The layer spacing and energy above the bulk of sheets that contain zirconium

The following table summarises the layer spacing and energy above the bulk obtained so far for 11 sheets that contain zirconium. Every value comes from a calculation with MACE-MPA-0+D3(BJ), run in MACE 0.3.16.

```
crystal          form  layer spacing (Å)  energy above the bulk (J/m²)
ZrSnS4       2 layers               5.67                           0.4
ZrHf2Ti2S10  2 layers               5.70                           0.4
ZrS2         3 layers               5.78                           0.4
Zr3Se2S4     2 layers               5.86                           0.4
Zr2Se3S      3 layers               6.04                           0.5
ZrHf2Se6     2 layers               6.06                           0.5
ZrSe2        2 layers               6.06                           0.4
ZrAsBr       3 layers               6.18                           0.6
Zr2HfTiS8    2 layers               7.48                           0.4
ZrPbS2F2     2 layers               7.55                           1.1
ZrBrN        3 layers               8.51                           0.2
```

We see no clear relation between the layer spacing and the energy above the bulk in this table. The energy above the bulk of Zr2HfTiS8 and of ZrPbS2F2 differs clearly (0.4 J/m² and 1.1 J/m²) even though their layer spacing is nearly identical (7.48 Å and 7.55 Å).